Each row is one of 6 films with (0001) faces, and the columns give its mean nearest-neighbour distance, work function, net spin moment per atom and surface energy as calculated with r2SCAN using the unnamed code.

```
crystal,crystal structure,film,mean nearest-neighbour distance (Å),work function (eV),net moment per atom (μB),surface energy (J/m²)
Co(0001),hcp,9.9 Å,2.4231,5.0,1.82,2.3
Ni(0001),R-3m,12.0 Å,2.4460,4.9,0.76,2.0
InNi3(0001),P6_3/mmc,6.2 Å,2.5140,4.7,0.38,1.6
ZrFe6Ge4(0001),R-3m,13.1 Å,2.5447,5.2,1.51,1.5
MgCuO3(0001),R-3,18.2 Å,1.9088,7.7,0.20,0.8
Sr3MnN3(0001),P6_3/m,5.2 Å,2.0769,2.6,0.14,0.7
```

The largest net spin moment per atom in the table belongs to Co(0001) (1.82 μB), the smallest to Sr3MnN3(0001) (0.14 μB). There is a clear tendency in the table. Crystals whose surface energy is higher usually have a net spin moment per atom that is larger. ZrFe6Ge4(0001) and Ni(0001) break the rule: Ni(0001) has a higher surface energy (2.0 J/m² against 1.5 J/m²) and still a smaller net spin moment per atom (0.76 μB against 1.51 μB).